**Crystals with the hcp structure and their lattice parameter c and density**

Each row is one of 11 crystals with the hcp structure. The columns give the lattice parameter c and density. These are calculated values (AM05, VASP).

| crystal | c (Å) | density (g/cm³) |
|---|---|---|
| Sc | 5.098 | 3.133 |
| Sr | 7.011 | 2.702 |
| Ru | 4.234 | 12.687 |
| Re | 4.432 | 21.396 |
| Co | 3.956 | 9.507 |
| Os | 4.301 | 22.905 |
| Nb | 5.174 | 8.599 |
| La | 5.998 | 6.565 |
| Cd | 5.638 | 8.812 |
| Ag | 4.680 | 10.711 |
| Ta | 5.066 | 16.632 |

As a rule, a larger lattice parameter c comes with a lower density. There may be exceptions. The trend is not strict. For Re the lattice parameter c is 4.432 Å, for Co it is 3.956 Å. So Re has the larger lattice parameter c. But the density of Re (21.396 g/cm³) is higher than that of Co (9.507 g/cm³). Similar lattice parameter c does not mean similar density. Ru has 4.234 Å and Os has 4.301 Å. But the density is 12.687 g/cm³ for Ru and 22.905 g/cm³ for Os.